VASP 6.6.1 was used with SCAN to calculate densities of states near the Fermi level. The calculations cover 13 crystals of the WC type. The table below gives the results. The calculations start from structures that had already been relaxed with PBEsol. Mean atomic masses are taken from the chemical formulas. They are not outputs of the calculations.

```
crystal  mean atomic mass (u)  DOS within 0.2 eV of the Fermi level (states/eV per atom)
MnCo                       57                                                        1.3
CoRh                       81                                                        0.8
CoAg                       83                                                        0.5
NbC                        52                                                        0.8
FeNi                       57                                                        0.7
IrRu                      147                                                        0.8
NbN                        53                                                        0.1
FePd                       81                                                        1.0
TaP                       106                                                        0.1
SnC                        65                                                        0.4
FeCo                       57                                                        1.6
TiRh                       75                                                        1.4
TiNi                       53                                                        1.3
```

In this table, the density of states near the Fermi level and the mean atomic mass show no clear relation.